Computed density and lattice parameter a for crystals of space group R3m that contain sulfur

The table below lists the density and lattice parameter a of 7 crystals of space group R3m that contain sulfur, as calculated with PBE+D3(BJ) in ABINIT. The column of mean atomic mass followed from the formula alone and was not part of the calculated results.

<table>
<tr><th>crystal</th><th>density (g/cm³)</th><th>mean atomic mass (u)</th><th>a (Å)</th></tr>
<tr><td>Al2SeS</td><td>2.99</td><td>41</td><td>3.636</td></tr>
<tr><td>InS</td><td>4.64</td><td>73</td><td>3.887</td></tr>
<tr><td>CdSnS2</td><td>4.54</td><td>74</td><td>4.067</td></tr>
<tr><td>Ga4TeSe2S</td><td>4.96</td><td>75</td><td>3.815</td></tr>
<tr><td>In2SeS</td><td>5.11</td><td>85</td><td>3.957</td></tr>
<tr><td>SbAsTe2S</td><td>6.06</td><td>97</td><td>4.022</td></tr>
<tr><td>BiSbTe2S</td><td>6.92</td><td>124</td><td>4.199</td></tr>
</table>

A larger lattice parameter a was usually found in the crystals whose mean atomic mass was higher. This tendency did not hold for In2SeS and CdSnS2. Although In2SeS had the higher mean atomic mass (85 u against 74 u), its lattice parameter a of 3.957 Å was smaller than the 4.067 Å of CdSnS2.